The table lists the Young's modulus, bulk modulus, band gap and mean nearest-neighbour distance of 18 crystals that contain sulfur, calculated with PBE+D3(BJ) in the unnamed plane-wave code.

\begin{tabular}{lrrrr}
\hline
crystal & Young's modulus (GPa) & bulk modulus (GPa) & band gap (eV) & mean nearest-neighbour distance (Å) \\
\hline
SeS5 (C2) & 24.1 & 17 & 1.5 & 2.11 \\
VSeS (P3m1) & 89.4 & 43 & 0.0 & 2.38 \\
V2Se3S (P-3m1) & 69.7 & 49 & 0.0 & 2.43 \\
ZrPtS4 (P-1) & 45.9 & 37 & 0.9 & 2.43 \\
MoSeS (P-3m1) & 102.8 & 58 & 0.6 & 2.44 \\
GeSeS (P2/m) & 58.0 & 39 & 0.0 & 2.47 \\
ZrMoS4 (P-6m2) & 61.2 & 52 & 0.0 & 2.48 \\
PtSnS4 (P-3m1) & 71.6 & 45 & 0.6 & 2.49 \\
Nb2SeS3 (P3m1) & 55.2 & 54 & 0.0 & 2.49 \\
NbSbS4 (P2/m) & 69.8 & 39 & 0.0 & 2.49 \\
ZrPtSe2S2 (P2/m) & 56.3 & 39 & 0.4 & 2.50 \\
MoTeS (R3m) & 99.3 & 60 & 0.4 & 2.52 \\
Hf3SeS5 (P31m) & 66.7 & 38 & 0.7 & 2.55 \\
ZrSnS4 (P-3m1) & 61.5 & 37 & 0.8 & 2.57 \\
Zr4Te3Se3S2 (P3m1) & 42.0 & 38 & 0.0 & 2.70 \\
In4Te3S (Pm) & 33.8 & 24 & 0.2 & 2.73 \\
Sb4Te3S3 (C2/m) & 50.5 & 35 & 0.0 & 2.77 \\
Bi2S3 (R-3m) & 58.7 & 37 & 0.6 & 2.78 \\
\hline
\end{tabular}

The bulk modulus of MoTeS, 60 GPa, is the maximum of the set. The minimum, 17 GPa, belongs to SeS5. The data show a general trend of bulk modulus rising with Young's modulus. For NbSbS4 and Nb2SeS3 the trend does not hold: NbSbS4 has the higher Young's modulus (69.8 GPa, 55.2 GPa for Nb2SeS3), and its bulk modulus of 39 GPa is lower than the 54 GPa of Nb2SeS3.